## Table of shear modulus, density and Debye temperature for crystals of space group P4/mmm that contain ruthenium

The table lists the shear modulus, density and Debye temperature of 9 crystals of space group P4/mmm that contain ruthenium, all calculated with PBEsol in VASP 6.6.1.

| crystal | shear modulus (GPa) | density (g/cm³) | elastic Debye temperature (K) |
|---|---|---|---|
| ScZrRu2 | 82 | 8.58 | 404.7 |
| Ta3Ru2W | 94 | 16.21 | 320.2 |
| Ti2TaRu3 | 102 | 11.02 | 414.2 |
| TiAlRu2 | 105 | 8.41 | 491.3 |
| PdRu | 128 | 12.40 | 443.6 |
| NiRu | 132 | 11.14 | 502.0 |
| PtRu | 169 | 17.41 | 427.0 |
| NbPtRu2 | 174 | 14.02 | 477.4 |
| FeRu | 184 | 11.13 | 592.5 |

Crystals with a higher Debye temperature mostly had a higher shear modulus as well. The tendency did not hold for TiAlRu2 and PtRu. TiAlRu2 had a Debye temperature of 491.3 K and a shear modulus of 105 GPa, while PtRu had 427.0 K and 169 GPa, so the higher Debye temperature came with the lower shear modulus. The series NiRu 502.0 K, PdRu 443.6 K, PtRu 427.0 K differed in one element only, taken from successive rows of one group. Each step down gave a lower Debye temperature.